Calculated outward shift of the neighbours and maximum shift of a host atom for point defects in crystals that contain calcium

Using GPAW with PBEsol, the outward shift of the neighbours and maximum shift of a host atom of 14 point defects in crystals that contain calcium were calculated, and they are listed in the following table.

| crystal | crystal structure | defect | mean outward shift of neighbours (Å) | max. shift of a host atom (Å) |
|---|---|---|---|---|
| CsCaI2Br | Pmmm | Br-on-I antisite, cell of 30 atoms | -0.11 | 0.11 |
| CaGe2 | R-3m | Ca vacancy, cell of 23 atoms | -0.04 | 0.06 |
| CaGa2S4 | Cccm | Ga-on-Ca antisite, cell of 28 atoms | -0.04 | 0.05 |
| CaBe2Ge2 | P4/nmm | Be vacancy (4-fold site), cell of 29 atoms | -0.04 | 0.08 |
| CaSi2 | CdI2 type | Ca vacancy, cell of 26 atoms | -0.03 | 0.04 |
| CaBr2 | P4_2/mnm | Ca vacancy, cell of 23 atoms | -0.01 | 0.09 |
| CaMnCoP2 | I-4m2 | Co-on-Mn antisite, cell of 25 atoms | 0.03 | 0.03 |
| CaLi2ZrAs4 | P4mm | As-on-Li antisite, cell of 32 atoms | 0.05 | 0.14 |
| CaS | rock salt | Ca vacancy, cell of 31 atoms | 0.07 | 0.07 |
| CaGaGe | P6_3/mmc | Ge-on-Ga antisite, cell of 36 atoms | 0.09 | 0.38 |
| CaF2 | fluorite | Ca vacancy, cell of 23 atoms | 0.15 | 0.15 |
| Na4CaCS | P-6m2 | C vacancy, cell of 27 atoms | 0.16 | 0.16 |
| Ca2IN | R-3m | Ca vacancy, cell of 27 atoms | 0.26 | 0.26 |
| CaH2 | Pnma | Ca vacancy, cell of 23 atoms | 0.40 | 2.80 |

The largest maximum shift of a host atom belongs to the Ca vacancy in CaH2, at 2.80 Å, while the Co-on-Mn antisite in CaMnCoP2 has the smallest, at 0.03 Å. As a tendency, the outward shift of the neighbours increases with the maximum shift of a host atom, so crystals with a larger maximum shift of a host atom mostly show a larger outward shift of the neighbours. The Br-on-I antisite in CsCaI2Br and the Co-on-Mn antisite in CaMnCoP2 break the pattern. The maximum shift of a host atom is 0.11 Å for the Br-on-I antisite in CsCaI2Br and 0.03 Å for the Co-on-Mn antisite in CaMnCoP2, yet the outward shift of the neighbours of the Br-on-I antisite in CsCaI2Br, -0.11 Å, is smaller than the 0.03 Å of the Co-on-Mn antisite in CaMnCoP2.